**Calculated maximum gap near the Fermi level and maximum atomic spin moment for point defects in crystals that contain nitrogen**

We calculated the maximum gap near the Fermi level and maximum atomic spin moment of 10 point defects in crystals that contain nitrogen with r2SCAN+D3(BJ), using VASP 6.6.1, and list them in the table. The crystal structures had been relaxed beforehand with a different method, PBEsol.

```
crystal	crystal structure	defect	max. gap near the Fermi level (eV)	max. spin moment of an atom (μB)
LiH2N	I-4	Li vacancy (14-fold site), cell of 31 atoms	3.27	0.209
Na3NO3	I4cm	8.33% F	0.83	0.555
MgGeN2	P3m1	Ge-on-Mg antisite, cell of 36 atoms	0.64	0.000
Mg3H3N	Pm-3m	H vacancy, cell of 55 atoms	1.73	0.028
Si3Ge3N8	Pm	Si vacancy (site 1 of 3), cell of 27 atoms	1.94	0.750
AlN	wurtzite	Al interstitial, cell of 37 atoms	2.01	0.047
Si3N4	P6_3/m	N vacancy (site 2 of 2), cell of 27 atoms	2.46	0.111
Si2GeN4	Pm	Ge vacancy (site 2 of 2), cell of 27 atoms	2.63	0.746
Si5GeN8	R-3m	C-doped, cell of 28 atoms	1.49	0.341
Ge2SiN4	I-42d	Ga-doped, cell of 28 atoms	2.89	0.085
```

Sorting the crystals by maximum atomic spin moment leaves their maximum gap near the Fermi level without any recognisable pattern.